The table below lists 13 films with (110) faces with their mean nearest-neighbour distance, work function and surface energy. All values were calculated with PBE in SIESTA 5.4.2.

| crystal | crystal structure | film | mean nearest-neighbour distance (Å) | work function (eV) | surface energy (J/m²) |
|---|---|---|---|---|---|
| Si2C(110) | Imma | 7.6 Å | 1.8109 | 4.5 | 1.27 |
| PdF4(110) | I4_1md | 9.3 Å | 1.9146 | 8.5 | 0.84 |
| ZnO(110) | rock salt | 10.7 Å | 2.0950 | 4.6 | 1.78 |
| Ni2SiGe(110) | Pmm2 | 9.1 Å | 2.3512 | 4.5 | 0.87 |
| NiCu(110) | P4/mmm | 10.5 Å | 2.4721 | 4.7 | 2.17 |
| Cu(110) | fcc | 3.8 Å | 2.4904 | 4.3 | 1.93 |
| NiRu(110) | P4/mmm | 5.5 Å | 2.5375 | 4.5 | 2.74 |
| NbCoPb(110) | half-Heusler | 6.3 Å | 2.5483 | 4.0 | 1.86 |
| Ni3Sn2Sb2(110) | C2/m | 7.7 Å | 2.5707 | 4.3 | 0.96 |
| AlPd(110) | CsCl type | 6.5 Å | 2.6169 | 4.5 | 1.30 |
| In2Ni3Bi2(110) | C2/m | 8.0 Å | 2.6437 | 4.0 | 0.91 |
| MgRh(110) | CsCl type | 6.6 Å | 2.6747 | 4.0 | 1.66 |
| Li7Sn2(110) | Cmmm | 11.9 Å | 2.7153 | 3.4 | 1.07 |

The largest mean nearest-neighbour distance in the table belongs to Li7Sn2(110) (2.7153 Å). The smallest mean nearest-neighbour distance belongs to Si2C(110) (1.8109 Å). If you compare pairs of crystals, the one with the larger work function mostly has the smaller mean nearest-neighbour distance. Compare NiCu(110) with Si2C(110): NiCu(110) has a larger work function (4.7 eV versus 4.5 eV), and still its mean nearest-neighbour distance of 2.4721 Å is larger than the 1.8109 Å of Si2C(110).